# Table: band gap, elastic constant C33 and minimum optical phonon frequency for crystals of space group R3m that contain carbon

The following table gives the band gap, elastic constant C33 and minimum optical phonon frequency of 6 crystals of space group R3m that contain carbon. Every value in it was calculated with PBEsol in Quantum ESPRESSO.

```
crystal,band gap (eV),C33 (GPa),min. optical phonon at Γ (cm⁻¹)
TiSiC2,1.22,373,164.2
ZrGeC2,1.11,315,96.9
Al2TeC,0.00,119,108.2
ZrVC2,0.00,281,139.5
HfNbC,0.00,309,160.1
TiNbC,0.00,275,220.3
```

If we sort the table by elastic constant C33, Al2TeC comes at one end with 119 GPa and TiSiC2 at the other with 373 GPa. If I compare two crystals from the table, the one with the higher elastic constant C33 more often than not has the larger band gap.